### Net spin moment per atom, work function, density of states near the Fermi level and mean nearest-neighbour distance across films that contain manganese

For 10 films that contain manganese we calculated the net spin moment per atom, work function, density of states near the Fermi level and mean nearest-neighbour distance with PBEsol in GPAW, and the results are gathered in the table below.

```
crystal          crystal structure                     film  net moment per atom (μB)  work function (eV)  DOS within 0.2 eV of the Fermi level (states/eV per atom)  mean nearest-neighbour distance (Å)
MnAl2FeGe2(100)                  –   8 Å, Fe at the surface                       0.7               4.602                                                       0.61                                 2.45
Mn2CdSi(110)                P4/mmm                    3.9 Å                       1.6               4.362                                                       0.84                                 2.52
MnSi(001)                    P2_13                    4.5 Å                       1.1               4.464                                                       0.63                                 2.34
MnAlGe(001)                      –  12 Å, Al at the surface                       0.7               4.624                                                       0.52                                 2.56
Mn2As(100)                  P4/nmm                    3.6 Å                       2.1               4.181                                                       0.92                                 2.44
MnS2(001)                    Fd-3m                    9.3 Å                       0.9               5.514                                                       0.45                                 2.25
Mn2Ga5(100)                 P4/mbm                   13.0 Å                       0.6               4.260                                                       0.44                                 2.56
MnAs(001)                     Pnma                    6.0 Å                       1.2               4.874                                                       0.77                                 2.38
MnGa(110)                   P4/mmm                    7.6 Å                       1.3               4.553                                                       0.75                                 2.58
MnSn2(101)                  I4/mcm                   10.3 Å                       0.8               4.354                                                       0.61                                 2.67
```

The net spin moment per atom ranges from 0.6 μB for Mn2Ga5(100) up to 2.1 μB for Mn2As(100). On the whole, the density of states near the Fermi level follows the net spin moment per atom: where the net spin moment per atom is larger, the density of states near the Fermi level tends to be higher too. The tendency does not hold for MnS2(001) and MnAl2FeGe2(100). Although the net spin moment per atom of MnS2(001) is larger (0.9 μB against 0.7 μB), its density of states near the Fermi level is lower than that of MnAl2FeGe2(100) (0.45 states/eV per atom against 0.61 states/eV per atom).